Using PBE as implemented in VASP, the effective electron mass, band gap, density and volume per atom of 6 crystals of space group Pnma were calculated. The results are shown below.

| crystal | electron mass (mₑ) | band gap (eV) | density (g/cm³) | volume per atom (Å³) |
|---|---|---|---|---|
| YF3 | 1.18 | 7.58 | 4.7 | 12.9 |
| CuBiS2 | 0.44 | 0.51 | 6.2 | 22.5 |
| GeO2 | 0.38 | 2.71 | 4.4 | 13.1 |
| KSi3P3 | 0.35 | 1.03 | 2.1 | 24.0 |
| MgSnO3 | 0.28 | 1.98 | 5.6 | 11.4 |
| AgTe | 0.20 | 0.34 | 7.1 | 27.3 |

As a rule, though with some exceptions, the crystals with the larger volumes per atom have the smaller band gaps. YF3 goes against this trend. Its volume per atom is larger than that of MgSnO3, 12.9 Å³ against 11.4 Å³. Yet its band gap is larger, 7.58 eV against 1.98 eV. The band gap ranges from 0.34 eV for AgTe to 7.58 eV for YF3.